We collect here the Young's modulus, minimum optical phonon frequency and density of 12 crystals that contain tin. r2SCAN calculations in the unnamed plane-wave code provide every value.

```
crystal	structure	Young's modulus (GPa)	min. optical phonon at Γ (cm⁻¹)	density (g/cm³)
TiSi2SnO8	Cmmm	378.6	148.47	5.1
SnSiO4	Cmmm	357.3	150.40	5.9
GeSn3O8	C2/m	275.5	124.61	6.8
SnC	wurtzite	231.2	101.91	6.8
SnO2	I4_1/amd	149.8	153.21	6.1
Cd2SnO4	Pbam	142.2	76.93	7.6
Si5Sn	P3m1	138.9	71.86	3.2
Mg2Sn	antifluorite	85.7	193.41	3.6
Sn2SeS	P4/mmm	80.3	-119.46	5.6
ThSn3	Cu3Au type	80.1	71.70	9.2
Sr2SnBiP2	P4mm	64.1	27.94	5.3
GeSnPb4	P3m1	38.2	19.25	7.5
```

Crystals with a higher Young's modulus tend to have a higher minimum optical phonon frequency as well. GeSn3O8 and Mg2Sn run against this trend: GeSn3O8 has the higher Young's modulus (275.5 GPa against 85.7 GPa), yet its minimum optical phonon frequency is lower, 124.61 cm⁻¹ against 193.41 cm⁻¹.

The comparison of TiSi2SnO8 with SnO2 gives a further counterexample. Here TiSi2SnO8 has the higher Young's modulus (378.6 GPa against 149.8 GPa), and its minimum optical phonon frequency nonetheless is lower (148.47 cm⁻¹ against 153.21 cm⁻¹). With almost equal Young's modulus (80.3 GPa for Sn2SeS, 80.1 GPa for ThSn3), the two crystals still reach quite different values of minimum optical phonon frequency, -119.46 cm⁻¹ and 71.70 cm⁻¹.

The table lists imaginary phonon frequencies as negative numbers. Any negative entry therefore marks a structure that is not stable in the form given.